**Calculated mean nearest-neighbour distance, band gap and density of crystals that contain yttrium**

Below are calculated mean nearest-neighbour distance, band gap and density for 12 crystals that contain yttrium. The method throughout is PBE, and the code is CP2K 2026.2.

| crystal | mean nearest-neighbour distance (Å) | band gap (eV) | density (g/cm³) |
|---|---|---|---|
| YScGaInN4 (Pmm2) | 2.238 | 1.58 | 6.270 |
| YPd3I2N2 (Cc) | 2.223 | 0.00 | 6.138 |
| YNbPb2O6 (Fm-3m) | 2.215 | 2.07 | 7.671 |
| YInN2 (P4/mmm) | 2.418 | 0.00 | 6.797 |
| LaYGa2O6 (I-42m) | 2.073 | 3.42 | 6.521 |
| Y3InN4 (P4/mmm) | 2.404 | 0.51 | 6.277 |
| LuYAl2O6 (P4/mmm) | 1.999 | 2.96 | 6.796 |
| YRe2SiB (Cmcm) | 2.270 | 0.00 | 10.297 |
| LuY3Mg2 (C2) | 3.403 | 0.00 | 4.634 |
| LaLu2YO6 (P-3m1) | 2.221 | 3.19 | 7.123 |
| Y5GaN6 (Cm) | 2.204 | 1.00 | 4.993 |
| YPdBi (half-Heusler) | 2.926 | 0.00 | 8.701 |

- Split the table in two: the 4 crystals that contain oxygen average 2.91 eV in band gap, and the rest average 0.39 eV.
- If you sort by band gap, you will see the mean nearest-neighbour distance fall as the band gap rises for most of the crystals, though not for every one.
- An exception to watch for is Y3InN4. Its band gap of 0.51 eV is above the 0.00 eV of YPd3I2N2, and still its mean nearest-neighbour distance (2.404 Å) is larger than that of YPd3I2N2 (2.223 Å).

Keep in mind that these calculations say nothing about whether every one of these crystals can actually be made. Some exist only on paper.